Crystals with the hcp structure: density and volume per atom

I calculated the density and volume per atom of 9 crystals with the hcp structure with BLYP in the unnamed code, and the results are in the table below.

| crystal | density (g/cm³) | volume per atom (Å³) |
|---|---|---|
| Na | 1.0 | 37.5 |
| Ca | 1.6 | 42.9 |
| Y | 4.4 | 33.7 |
| Te | 6.0 | 35.5 |
| Gd | 7.5 | 34.9 |
| Cu | 8.3 | 12.7 |
| Mo | 9.5 | 16.8 |
| Pb | 9.9 | 34.8 |
| Pt | 19.3 | 16.8 |

Looking down the columns, the crystals with the higher density usually have the smaller volume per atom. This does not hold for Gd and Y. Although Gd has a higher density, 7.5 g/cm³ against 4.4 g/cm³, its volume per atom of 34.9 Å³ is larger than the 33.7 Å³ of Y. The heavier atoms of Gd account for its higher density. They average 157 u, against 89 u for Y, which more than makes up for the larger volume per atom of Gd. Of all the crystals here, Pt has the highest density (19.3 g/cm³), while Na has the lowest (1.0 g/cm³).

Keep in mind that volumes from BLYP are usually slightly larger than measured, so the densities here are likely a bit too low.